Values of mean nearest-neighbour distance and density in crystals that contain sulfur

This table covers 13 crystals that contain sulfur. Their mean nearest-neighbour distance and density were obtained from calculations with PET-MAD-S 1.6 in UPET. The mean atomic mass is not a calculated result but follows directly from the chemical formula.

```
crystal,mean atomic mass (u),mean nearest-neighbour distance (Å),density (g/cm³)
Cd2Ag4GeSnS8 (Pm),69,2.4010,4.82
Hf2Sn2SeS7 (P1),75,2.5389,5.96
Zn2Cd2TeS3 (Pm),72,2.4221,4.90
In2CdS4 (Ama2),67,2.4668,4.25
InBH4S (F-43m),23,1.6519,3.87
GeSnSeS3 (P1),61,2.2802,3.73
Pb2AsPS6 (C2/m),71,2.4468,5.57
Zr2HfPb3S9 (Cmmm),85,2.5740,5.58
Pt3Pb2TeS (R3m),166,2.5309,11.52
Hg2SnPb2S5 (R3m),109,2.8474,7.59
CuBiSO (P4/nmm),80,2.3561,8.27
MgWS4 (P2/c),56,2.3240,4.60
Al2GaInS6 (R3),43,2.4040,3.83
```

Crystals with a higher mean atomic mass generally have a larger mean nearest-neighbour distance as well. One departure from the trend concerns CuBiSO and In2CdS4. The mean atomic mass is 80 u for CuBiSO and 67 u for In2CdS4, while the mean nearest-neighbour distance is 2.3561 Å and 2.4668 Å respectively, so the mean nearest-neighbour distance of CuBiSO is smaller. The mean nearest-neighbour distance is largest for Hg2SnPb2S5, with 2.8474 Å, and smallest for InBH4S, with 1.6519 Å. These calculations do not show whether every crystal listed can actually be made. Some are known only on paper.